The distance to the site's neighbours, change in volume per atom and substitution energy of point defects in crystals that contain titanium from calculation

The table lists the calculated distance to the site's neighbours, change in volume per atom and substitution energy of 11 point defects in crystals that contain titanium, obtained with r2SCAN in VASP.

| crystal | crystal structure | defect | mean distance to neighbours (Å) | change in volume (%) | substitution energy (eV) |
|---|---|---|---|---|---|
| Ti8CN3 | P-4m2 | O-doped, cell of 24 atoms | 2.10 | −0.15 | −1.6 |
| HfTi2N3 | I4/mmm | O-doped, cell of 30 atoms | 2.27 | 0.17 | −1.4 |
| Ti | hcp | Ir-doped, cell of 36 atoms | 2.86 | −0.95 | −1.2 |
| TiCr2 | cubic Laves | Mo-doped, cell of 24 atoms | 2.48 | 1.78 | 0.1 |
| Ti2Pd | I4/mmm | Au-doped, cell of 27 atoms | 2.76 | 0.69 | 0.4 |
| Ti8C5 | R-3m | Se-doped, cell of 26 atoms | 2.46 | 6.73 | 0.4 |
| TiSi | Cmmm | Bi-doped, cell of 32 atoms | 2.93 | 4.46 | 2.0 |
| SrTiO3 | I4/mcm | S-doped, cell of 40 atoms | 2.29 | 3.31 | 4.5 |
| Zr3TiN4 | P4/mmm | Cl-doped, cell of 32 atoms | 2.50 | 3.38 | 4.5 |
| Ti3CN2 | P-3m1 | Sn-doped, cell of 24 atoms | 2.16 | 2.90 | 6.9 |
| ZrTiO4 | P2/c | Bi-doped, cell of 24 atoms | 2.37 | 4.88 | 8.7 |

The substitution energy is highest for Bi-doped ZrTiO4 (8.7 eV) and lowest for O-doped Ti8CN3 (−1.6 eV). Crystals with a larger change in volume per atom tend to have a higher substitution energy. One exception is Se-doped Ti8C5, whose change in volume per atom (6.73 %) is larger than that of Sn-doped Ti3CN2 (2.90 %) while its substitution energy (0.4 eV) is lower than that of Sn-doped Ti3CN2 (6.9 eV).

The defects are neutral, and their energies refer to atoms exchanged with the pure elements.